This entry recorded the change in volume per atom and maximum gap near the Fermi level of 7 point defects in crystals that contain sulfur. All values were calculated at the r2SCAN level with the unnamed code.

```
crystal	crystal structure	defect	change in volume (%)	max. gap near the Fermi level (eV)
Ga2S3	Cc	Al-doped, cell of 40 atoms	0.0	2.369
ZnCdSeS	P3m1	Al-doped, cell of 36 atoms	1.2	1.110
HgS	zinc blende	Pb-doped, cell of 32 atoms	1.9	0.448
Sn2PbSe2S	P3m1	Sb-doped, cell of 24 atoms	0.5	0.201
Cu2ZnSnS4	I-4	Pb-doped, cell of 32 atoms	4.0	0.385
In2S3	R-3c	Ti-doped, cell of 40 atoms	-0.9	1.250
ZnS	P6_3mc	C-doped, cell of 48 atoms	-1.3	1.292
```

Crystals with a larger change in volume per atom tended to have a smaller maximum gap near the Fermi level. The tendency did not hold for Pb-doped HgS and Sb-doped Sn2PbSe2S. With a larger change in volume per atom (1.9 % against 0.5 %), Pb-doped HgS nevertheless had the larger maximum gap near the Fermi level of the two (0.448 eV against 0.201 eV). The largest change in volume per atom was calculated for Pb-doped Cu2ZnSnS4, at 4.0 %, and the smallest change in volume per atom for C-doped ZnS, at -1.3 %.